For 6 films with (11-20) faces, I calculated work function, maximum atomic spin moment and mean nearest-neighbour distance with PBEsol in VASP 6.6.1, and the table collects them.

```
crystal,crystal structure,film,work function (eV),max. spin moment of an atom (μB),mean nearest-neighbour distance (Å)
FeNi(11-20),WC type,3.7 Å,4.399,2.94,2.3780
CoRh(11-20),R-3m,6.5 Å,4.558,1.92,2.4589
AlCo(11-20),WC type,5.4 Å,4.204,0.98,2.3555
NiPt(11-20),R-3m,6.7 Å,4.892,0.85,2.5060
Ni(11-20),hcp,7.3 Å,4.586,0.76,2.3548
NiCu(11-20),R-3m,8.6 Å,4.621,0.37,2.4078
```

NiPt(11-20) has the largest work function here (4.892 eV), and AlCo(11-20) the smallest (4.204 eV). By and large, the work function is smaller for crystals whose maximum atomic spin moment is larger. Not every crystal follows the trend. For FeNi(11-20) the maximum atomic spin moment is 2.94 μB, larger than the 0.98 μB of AlCo(11-20), and still its work function (4.399 eV) is larger than that of AlCo(11-20) (4.204 eV).